The table lists the band gap and electron affinity of 9 films that contain magnesium. All values were calculated with PBE in VASP 6.6.1. A separate method, PBEsol, was used earlier to relax the structures.

```
crystal            crystal structure                     film  band gap (eV)  electron affinity (eV)
Mg5Se2S3(010)                     Cm                    6.1 Å          2.812                   3.120
Mg3Cd2O5(010)                   Immm                    6.7 Å          1.680                   3.363
Mg2ZnCdO4(11-20)                P3m1                    6.6 Å          1.788                   3.922
Mg2Zn2CdS5(11-20)                R3m                    7.9 Å          2.553                   3.537
SrMgS2(001)                        –  10 Å, Sr at the surface          1.951                   2.519
Mg2CdO3(110)                  I4/mmm                    8.9 Å          1.481                   3.097
Mg3H2I2Cl2(100)                    –    7 Å, I at the surface          2.492                   3.143
MgZnPI(11-20)                   P3m1                    8.5 Å          1.645                   3.913
MgZnSe2(11-20)                     –   8 Å, Se at the surface          2.324                   3.633
```

Of all entries, the band gap of Mg5Se2S3(010) is largest (2.812 eV). That of Mg2CdO3(110) is smallest (1.481 eV). A clear link between electron affinity and band gap is not seen here. If only the 3 crystals that contain oxygen are taken, the mean band gap is 1.650 eV. For the others, the mean is 2.296 eV.